Each row of the table is one of 15 crystals that contain boron. The columns hold Drude plasma energy and elastic constant C12, and these were computed in the unnamed plane-wave code with PBEsol.

```
crystal,structure,Drude plasma energy (eV),C12 (GPa)
TiVB2,P4/mmm,6.0,207
TiNbB,P3m1,3.5,81
LaAg3B2,P6/mmm,5.5,89
Mo2BAs,P-6m2,4.2,144
Zr2BC,P-3m1,4.9,126
YAg2B2C,I4/mmm,5.0,141
HfVB2,P4/mmm,5.9,181
MoB2,P6/mmm,8.4,144
LuB2,P6/mmm,5.9,47
TaB2,P6/mmm,9.2,148
ZrHfSiB,P4/mmm,5.4,154
W2SiB,P-6m2,4.8,257
ZrTaB2,P4/mmm,6.3,189
NbB2,P6/mmm,8.5,123
TaB2,I4_1/amd,8.8,207
```

W2SiB has the highest elastic constant C12 in the table, 257 GPa. At the other end, LuB2 has the lowest elastic constant C12, 47 GPa. We find no clear trend connecting elastic constant C12 and Drude plasma energy for these crystals.